Calculated distance to the site's neighbours, change in volume per atom and density of states near the Fermi level of point defects in crystals that contain nitrogen

Listed below are 9 point defects in crystals that contain nitrogen together with their distance to the site's neighbours, change in volume per atom and density of states near the Fermi level. These values were obtained from calculations with PBEsol performed in ABINIT 10.8.3.

```
crystal  crystal structure                                           defect  mean distance to neighbours (Å)  change in volume (%)  DOS within 0.4 eV of the Fermi level (states/eV per atom)
TiN                 I4/mmm  25% C, −0.75% biaxial strain in the (001) plane                           2.0844                  0.92                                                      0.333
TaNbN2               P-6m2                                            25% V                           2.1481                 -2.21                                                      0.217
MoN                 P6_3mc                                          12.5% W                           2.1536                  0.19                                                      0.404
HfN              rock salt                                           25% Li                           2.2146                 -4.36                                                      0.119
LuSc2N3              P-3m1                                          16.7% C                           2.3255                  1.85                                                      0.182
Hf3CN2               P-3m1                                            25% B                           2.3435                  3.09                                                      0.276
ZrN              rock salt                                            25% P                           2.3773                 13.95                                                      0.379
ZrHfN2               P-6m2                                           25% Se                           2.7410                 15.48                                                      0.422
Sr2N                  R-3m                                            25% B                           2.7466                  6.02                                                      0.670
```

The density of states near the Fermi level was highest for Sr2N with 25% B, at 0.670 states/eV per atom, and lowest for HfN with 25% Li, at 0.119 states/eV per atom. A tendency was apparent for the change in volume per atom to be larger in crystals whose density of states near the Fermi level was higher. An exception to this tendency was MoN with 12.5% W: its density of states near the Fermi level was higher than that of Hf3CN2 with 25% B (0.404 states/eV per atom against 0.276 states/eV per atom), yet its change in volume per atom was smaller (0.19 % against 3.09 %).